### Band gap and maximum atomic spin moment across crystals that contain vanadium

The table collects LDA+U results from GPAW for the band gap and maximum atomic spin moment of 6 crystals that contain vanadium. We use crystal structures that were previously relaxed with PBE.

| crystal | structure | band gap (eV) | max. spin moment of an atom (μB) |
|---|---|---|---|
| Ba2VSbO6 | Pm | 0.0 | 0.766 |
| HfVO4 | Pmc2_1 | 1.3 | 1.051 |
| TiVO4 | P-42_1m | 1.0 | 1.000 |
| HfTiV2O8 | Pm | 1.2 | 1.049 |
| Ti3VO8 | P-4m2 | 0.0 | 1.098 |
| VWO4 | Cmmm | 0.0 | 1.829 |

Knowing the maximum atomic spin moment of a crystal here says little about its band gap.